Below are 10 crystals that contain vanadium. For each, the table gives formation energy, net spin moment per atom and mean nearest-neighbour distance, calculated with PBE in VASP.

```
crystal	structure	formation energy (eV/atom)	net moment per atom (μB)	mean nearest-neighbour distance (Å)
TaVSe8	P422	-0.442	0.045	2.5965
VFe2Sn	Ama2	0.034	0.956	2.5180
VNiPt2Si2	Pmc2_1	-0.557	0.304	2.3867
VCo4Mo3Si4	P-43m	-0.296	0.154	2.3840
TaVS5	Amm2	-0.483	0.123	2.3365
V2S5	Cmmm	-0.395	0.121	2.2690
V2O3	Pnma	-2.117	0.632	2.0097
NaYVO4	I4mm	-2.625	0.117	1.9935
Ta2VO6	P-42_1m	-2.651	0.325	1.9615
VMnCrAlO6	R3	-2.194	0.900	1.9299
```

In most cases, the mean nearest-neighbour distance is larger when the formation energy is higher. This is a tendency, not a law. Not every crystal fits. V2S5 has a higher formation energy than VNiPt2Si2 (−0.395 eV/atom against −0.557 eV/atom), but a smaller mean nearest-neighbour distance (2.2690 Å against 2.3867 Å). At the top of the range is VFe2Sn, with the highest formation energy: 0.034 eV/atom. At the bottom is Ta2VO6, with −2.651 eV/atom. A mean formation energy of −2.397 eV/atom holds for the 4 crystals that contain oxygen. The remaining crystals average −0.356 eV/atom.